**Table of minimum direct gap, electron affinity, mean nearest-neighbour distance and surface energy for films with (001) faces**

Below are 10 films with (001) faces. For each, the minimum direct gap, electron affinity, mean nearest-neighbour distance and surface energy are given. The values come from LDA calculations in CP2K.

| crystal | crystal structure | film | minimum direct gap (eV) | electron affinity (eV) | mean nearest-neighbour distance (Å) | surface energy (J/m²) |
|---|---|---|---|---|---|---|
| SiGeO4(001) | P2_1/c | 7.0 Å | 3.01 | 4.425 | 1.688 | 2.20 |
| Al2O3(001) | C2/m | 10.9 Å | 2.96 | 3.936 | 1.747 | 1.94 |
| AlGaO3(001) | C2/m | 11.1 Å | 1.94 | 5.078 | 1.773 | 1.57 |
| TiO2(001) | Pbcn | 4.9 Å | 2.42 | 4.827 | 1.792 | 1.35 |
| CaMoO4(001) | I4_1/a | 5.7 Å | 3.51 | 4.091 | 1.860 | 0.70 |
| MgF2(001) | rutile | 6.2 Å | 6.03 | 2.406 | 1.898 | 1.28 |
| SnO2(001) | Fd-3m | 11.2 Å | 1.12 | 5.610 | 2.056 | 1.09 |
| CdAs(001) | Pbca | 8.0 Å | 0.77 | 4.021 | 2.526 | 0.54 |
| PbS(001) | rock salt | 11.7 Å | 1.03 | 3.563 | 2.684 | 0.31 |
| SnPb2S3(001) | Immm | 12.4 Å | 0.54 | 3.727 | 2.690 | 0.47 |

- There is a negative tendency. Where the mean nearest-neighbour distance is larger, the minimum direct gap is mostly smaller.
- Compare MgF2(001) and Al2O3(001). The mean nearest-neighbour distance of MgF2(001) is larger: 1.898 Å against 1.747 Å. But its minimum direct gap is larger: 6.03 eV against 2.96 eV.
- The tendency also fails for CaMoO4(001) compared with AlGaO3(001). CaMoO4(001) has the larger mean nearest-neighbour distance (1.860 Å against 1.773 Å). Its minimum direct gap is nevertheless larger (3.51 eV against 1.94 eV).
- The minimum direct gap is largest for MgF2(001), 6.03 eV, and smallest for SnPb2S3(001), 0.54 eV.